## Crystals of space group P6_3/m: lattice parameter a and band gap

Using PW91 as implemented in SIESTA 5.4.2, the lattice parameter a and band gap were calculated for 6 crystals of space group P6_3/m. The results are shown below.

```
crystal  a (Å)  band gap (eV)
Sr3InN3   7.86            0.4
Sr3AlN3   7.64            0.5
Sr3GaN3   7.63            0.6
LaI3      8.76            2.3
LaCl3     7.47            3.8
Si3N4     7.68            4.1
```

If we sort the crystals by band gap, the lattice parameter a goes up and down without a clear pattern. The series Sr3AlN3 7.64 Å, Sr3GaN3 7.63 Å, Sr3InN3 7.86 Å shows that the lattice parameter a need not vary steadily down a group. The largest lattice parameter a in the table is that of LaI3, at 8.76 Å. At the other end stands LaCl3, with 7.47 Å. Measured band gaps are usually larger than those obtained with PW91.